# Defect formation energy and density of states near the Fermi level for point defects in crystals that contain nitrogen

The table holds calculated defect formation energy and density of states near the Fermi level. It covers 16 point defects in crystals that contain nitrogen. The method is PBE, and the program is Quantum ESPRESSO.

| crystal | crystal structure | defect | defect formation energy (eV) | DOS within 0.4 eV of the Fermi level (states/eV per atom) |
|---|---|---|---|---|
| CrWMo2N4 | P-3m1 | N vacancy (next to 3 Cr and 3 Mo), cell of 31 atoms | 1.14 | 0.49 |
| TiCrN2 | P4/mmm | N vacancy (next to 2 Cr and 4 Ti), cell of 31 atoms | 1.98 | 0.45 |
| HfTi2N3 | P-3m1 | Ti-on-Hf antisite, cell of 24 atoms | −0.09 | 0.40 |
| WMo3N4 | P-6m2 | Mo vacancy (site 1 of 2), cell of 31 atoms | 0.82 | 0.40 |
| HfTi3CN3 | P4/mmm | Ti-on-Hf antisite, cell of 32 atoms | −0.22 | 0.39 |
| MoN | P6_3/mmc | C interstitial, −1% biaxial strain in the (0001) plane, cell of 33 atoms | 3.64 | 0.39 |
| Ti3NbCN3 | R3m | Ti vacancy (site 1 of 3), cell of 31 atoms | 3.25 | 0.37 |
| TiNb2CN2 | P-3m1 | Ti vacancy, cell of 23 atoms | 2.78 | 0.34 |
| Hf3TiN4 | Pmm2 | N vacancy (next to 5 Hf and 1 Ti), cell of 31 atoms | 3.23 | 0.34 |
| Zr4HfN5 | R-3m | Hf-on-Zr antisite (site 1 of 2), cell of 30 atoms | 0.02 | 0.33 |
| HfTaN2 | P-6m2 | H interstitial, cell of 37 atoms | 0.35 | 0.31 |
| ZrTaCN | R3m | H interstitial, cell of 29 atoms | 1.59 | 0.30 |
| In2SN | R-3m | N vacancy, cell of 27 atoms | −0.74 | 0.23 |
| Hf4C3N | Pm-3m | N-on-C antisite, cell of 32 atoms | −1.69 | 0.19 |
| HfWN2 | P-6m2 | O interstitial, cell of 37 atoms | 2.38 | 0.17 |
| Ga4AsPN2 | P3m1 | Ga vacancy (next to 3 As and 1 P), cell of 31 atoms | 0.74 | 0.14 |

The density of states near the Fermi level ranges from 0.14 states/eV per atom for the Ga vacancy in Ga4AsPN2 to 0.49 states/eV per atom for the N vacancy in CrWMo2N4. The densities of states near the Fermi level and the defect formation energies in this table are not clearly related.

The defects here are neutral. Atoms are exchanged with the pure elements in computing their energies.